**Table of effective electron mass, band gap and mean nearest-neighbour distance for crystals of space group Fdd2**

Listed are 9 crystals of space group Fdd2 with their effective electron mass, band gap and mean nearest-neighbour distance, all calculated with r2SCAN as implemented in VASP.

```
crystal,electron mass (mₑ),band gap (eV),mean nearest-neighbour distance (Å)
In2O3,0.178,1.2,2.118
Sr3As2,0.232,1.2,3.083
Sr3Sb4,0.253,0.5,3.096
P2O5,0.535,6.4,1.499
P2Se5,0.536,0.8,2.152
P2S5,0.629,1.8,1.989
Sr3P4,0.749,1.1,2.583
Ba3P4,0.750,0.7,2.648
ZrP2S6,1.860,2.4,2.080
```

As a rule, though not strictly, the band gap falls as the mean nearest-neighbour distance rises in this table. The tendency does not hold for Sr3As2 and P2Se5. With a larger mean nearest-neighbour distance (3.083 Å against 2.152 Å), Sr3As2 still has a larger band gap (1.2 eV against 0.8 eV). The mean nearest-neighbour distance ranges from 1.499 Å for P2O5 to 3.096 Å for Sr3Sb4.